### Calculated ionisation energy, electron affinity and band gap of films that contain sodium

Listed here are 14 films that contain sodium with their ionisation energy, electron affinity and band gap. All values were calculated with PBEsol in VASP.

| crystal | crystal structure | film | ionisation energy (eV) | electron affinity (eV) | band gap (eV) |
|---|---|---|---|---|---|
| NaYbS2(11-20) | R-3m | 5.8 Å | 4.6 | 2.829 | 1.77 |
| NaS(11-20) | P6_3/mmc | 8.9 Å | 4.0 | 2.570 | 1.41 |
| Na2PbO2(010) | P2_12_12_1 | 10.1 Å | 4.0 | 1.834 | 2.16 |
| NaC(110) | I4_1/acd | 11.8 Å | 4.9 | 1.832 | 3.10 |
| K2NaF3(110) | – | 11 Å, Na at the surface | 6.3 | 1.544 | 4.72 |
| NaCl(001) | rock salt | 14.0 Å | 6.7 | 1.678 | 5.02 |
| Na2PdC2(11-20) | P-3m1 | 6.7 Å | 4.0 | 3.467 | 0.51 |
| NaSb(001) | P2_1/c | 11.0 Å | 3.5 | 2.686 | 0.81 |
| NaCuSe(100) | P4/nmm | 8.1 Å | 3.4 | 3.163 | 0.24 |
| NaSnN(11-20) | P6_3mc | 10.0 Å | 3.5 | 2.762 | 0.72 |
| CsNa3O2(100) | C2/m | 20.1 Å | 2.8 | 1.516 | 1.32 |
| NaLiCl2(110) | P4/mmm | 13.4 Å | 6.7 | 1.367 | 5.33 |
| Na2LiH3S3(100) | – | 11 Å, Li at the surface | 5.7 | 2.686 | 3.03 |
| NaLaTe2(10-10) | R-3m | 6.6 Å | 4.3 | 3.093 | 1.25 |

Where the band gap is larger, the ionisation energy is in most cases higher too. For CsNa3O2(100) and Na2PdC2(11-20), the tendency is reversed. Although CsNa3O2(100) has the larger band gap (1.32 eV against 0.51 eV), its ionisation energy of 2.8 eV is lower than that of Na2PdC2(11-20), 4.0 eV. Among these crystals, the largest band gap belongs to NaLiCl2(110), at 5.33 eV, and the smallest to NaCuSe(100), at 0.24 eV.